Calculations with PBEsol in VASP 6.6.1 provide the volume per atom, longitudinal speed of sound and transverse speed of sound of the 15 crystals that contain scandium shown in the table below.

```
crystal,volume per atom (Å³),longitudinal speed of sound (km/s),transverse speed of sound (km/s)
Sc3Al2N5 (Immm),10.094,10.191,6.2
YSc2N3 (Immm),12.257,8.826,5.4
YSc2AlN4 (Cm),11.285,8.527,5.1
Sc2AlInN4 (P4/mmm),11.011,8.429,5.1
Y2ScN3 (Immm),13.292,8.080,4.9
Y3Sc2AlN6 (P2/m),12.323,8.116,4.8
LuSc2InN4 (P2/m),12.034,7.042,4.2
ScAlCu2O4 (P2/m),11.255,7.073,3.5
ScGaCu2O4 (P-6m2),11.792,6.394,3.0
SrScGeH (P-6m2),20.257,4.753,2.7
ScPt2 (cubic Laves),17.059,4.807,2.6
YScNi2Bi2 (P-4m2),20.686,4.357,2.5
Sc4CuAg3 (Im-3m),18.739,4.678,2.3
ScAg2AsS4 (P2/m),18.349,4.744,2.1
ScAlSb2 (P4/mmm),24.232,4.283,2.1
```

- The 7 crystals that contain nitrogen have a mean transverse speed of sound of 5.1 km/s, compared with 2.6 km/s for the remainder.
- Crystals with a higher longitudinal speed of sound tend, on the whole, to have a higher transverse speed of sound as well.
- One departure concerns ScAg2AsS4 and YScNi2Bi2. With a longitudinal speed of sound of 4.744 km/s, ScAg2AsS4 exceeds YScNi2Bi2 (4.357 km/s), while its transverse speed of sound, at 2.1 km/s, is lower than that of YScNi2Bi2, at 2.5 km/s.